We tabulate the surface energy, electron affinity, ionisation energy and band gap for 10 films that contain sulfur. Every entry was calculated. The method is PBE, and the program is VASP 6.6.1.

```
crystal             crystal structure    film  surface energy (J/m²)  electron affinity (eV)  ionisation energy (eV)  band gap (eV)
HfSnS4(110)                    I4_1/a   4.4 Å                   0.13                    4.68                    5.95            1.3
HfPbS3(010)                      Pnma   3.8 Å                   0.26                    4.10                    6.41            2.3
Cd5Te2Se2S(11-20)                 R3m   6.7 Å                   0.24                    4.09                    5.54            1.4
Zn3Cd2TeS4(11-20)                 R3m   8.1 Å                   0.14                    3.95                    5.42            1.5
Mg2ZnTe2S(11-20)                 P3m1   8.7 Å                   0.15                    3.76                    5.72            2.0
ZnS(110)                  zinc blende   5.8 Å                   0.45                    3.60                    6.03            2.4
Li4SiGeS6(010)                     Cm  17.7 Å                   0.23                    3.59                    5.95            2.4
LiGaS2(11-20)                     R3m   3.6 Å                   0.00                    3.32                    6.54            3.2
Sn2Pb3Se3S2(11-20)               R-3m   4.3 Å                   0.14                    3.31                    4.74            1.4
NaS(10-10)                      P-62m   4.4 Å                   0.39                    2.36                    3.51            1.2
```

The band gap mostly grows with the ionisation energy. A few crystals may break this pattern. Compare HfSnS4(110) with Zn3Cd2TeS4(11-20). The ionisation energy is higher for HfSnS4(110), at 5.95 eV against 5.42 eV. The band gap of HfSnS4(110), 1.3 eV, is nevertheless smaller than that of Zn3Cd2TeS4(11-20), 1.5 eV. Compare HfSnS4(110) with ZnS(110). Their ionisation energies are close, 5.95 eV and 6.03 eV. Their band gaps are not, 1.3 eV and 2.4 eV. The band gap ranges from 1.2 eV to 3.2 eV. The low end is NaS(10-10). The high end is LiGaS2(11-20).